We begin with a table of 10 crystals of space group Pm-3m, giving the linear thermal expansion coefficient at 300 K and heat capacity at 300 K of each as calculated with PBEsol in the program Quantum ESPRESSO 7.5.

```
crystal   linear thermal expansion at 300 K (×10⁻⁶/K)  isobaric heat capacity at 300 K (J/(K·mol of atoms))
ScHf3N4                                          5.94                                                    20
Ti3AlC                                           6.12                                                    21
Sc3PbB                                           9.28                                                    22
La4As3P                                          9.66                                                    24
Mg3PbB                                          16.22                                                    23
BaSr3Cl8                                        23.05                                                    25
LiAg3Br4                                        31.10                                                    26
RbK3F4                                          33.97                                                    25
RbK3Br4                                         39.20                                                    26
Na4I3Br                                         49.43                                                    27
```

The heat capacity at 300 K and the linear thermal expansion coefficient at 300 K broadly rise together: the crystals with a higher heat capacity at 300 K are, for the most part, those with a larger linear thermal expansion coefficient at 300 K. Compare La4As3P with Mg3PbB: La4As3P has the higher heat capacity at 300 K, 24 J/(K·mol of atoms) as against 23 J/(K·mol of atoms), and yet its linear thermal expansion coefficient at 300 K (9.66 ×10⁻⁶/K) is smaller than that of Mg3PbB (16.22 ×10⁻⁶/K).